Table: lattice parameter a and minimum direct gap of crystals of space group I-42m

Listed below are the lattice parameter a and minimum direct gap of 10 crystals of space group I-42m, as calculated with HISS in the unnamed code. The mean atomic mass is taken from the formula of each crystal rather than from the calculations.

```
crystal     mean atomic mass (u)  a (Å)  minimum direct gap (eV)
ZnAl2Se4                    62.2  5.431                    3.616
Mg2AlAgSe4                  62.4  5.987                    3.423
ZnCu2GeSe4                  72.6  5.562                    1.416
Cu2ZnSnSe4                  78.4  5.677                    1.206
AlGaIn2Se4                  80.3  8.120                    0.486
NaZn2AlTe4                  86.4  6.425                    2.490
Mg2GaAgTe4                  92.1  6.421                    2.568
Zn2AlAgTe4                  97.0  6.224                    2.422
AlGaIn2Te4                 104.6  8.535                    0.380
Zn2AlAuTe4                 108.1  6.172                    2.095
```

AlGaIn2Te4 has the largest lattice parameter a of all entries (8.535 Å), while ZnAl2Se4 has the smallest (5.431 Å). In most cases, the crystal with the larger lattice parameter a also has the higher mean atomic mass. AlGaIn2Se4 and Zn2AlAuTe4 go against this tendency. With a lattice parameter a of 8.120 Å, AlGaIn2Se4 is above Zn2AlAuTe4 (6.172 Å), while the mean atomic mass of AlGaIn2Se4, 80.3 u, is lower than that of Zn2AlAuTe4, 108.1 u. NaZn2AlTe4 and Zn2AlAgTe4 form a further exception: NaZn2AlTe4 has the larger lattice parameter a of the two (6.425 Å against 6.224 Å), but its mean atomic mass is lower than that of Zn2AlAgTe4 (86.4 u against 97.0 u). Splitting the table helps here: the 3 crystals that contain gallium have an average lattice parameter a of 7.692 Å, the other crystals one of 5.925 Å.